Below are 12 crystals of four elements. For each one, SIESTA 5.4.2 calculations at the LDA level give the minimum direct gap, density, mean nearest-neighbour distance and formation energy shown.

```
crystal     structure  minimum direct gap (eV)  density (g/cm³)  mean nearest-neighbour distance (Å)  formation energy (eV/atom)
ScPbSe2I        I-4m2                     1.02              5.4                                2.744                     -1.0214
Sc3Al2InN6       P3m1                     1.91              4.2                                1.992                     -1.6768
Zn3CdHgS5         R3m                     0.90              5.2                                2.354                     -0.6529
TaSn2BiO6        Pmm2                     1.47              7.6                                2.057                     -1.9644
MgGe2SnO4        I4mm                     1.40              5.0                                2.038                     -1.7190
CaMoPb2O6       Fm-3m                     1.66              7.8                                2.128                     -2.2214
BeCd2HgSe4       Pmm2                     0.46              6.4                                2.421                     -0.4536
Sn2Pb2Se3S         Pm                     0.69              7.3                                2.778                     -0.5367
SrCaSn2O6      P4/mmm                     2.26              5.9                                2.173                     -2.4903
ZnCd3Te3Se        R3m                     0.42              5.9                                2.660                     -0.3195
ZnGaPS            R3m                     1.97              4.2                                2.326                     -0.5847
GaInSeS            Cm                     1.26              5.5                                2.442                     -0.5802
```

As the minimum direct gap rises, the formation energy tends to fall. ZnGaPS does not fit this tendency: its minimum direct gap is larger than that of MgGe2SnO4 (1.97 eV against 1.40 eV), yet its formation energy is higher, -0.5847 eV/atom against -1.7190 eV/atom. Split the table into the 4 crystals that contain oxygen and the rest. The mean formation energy is -2.0988 eV/atom in the first group and -0.7282 eV/atom in the second.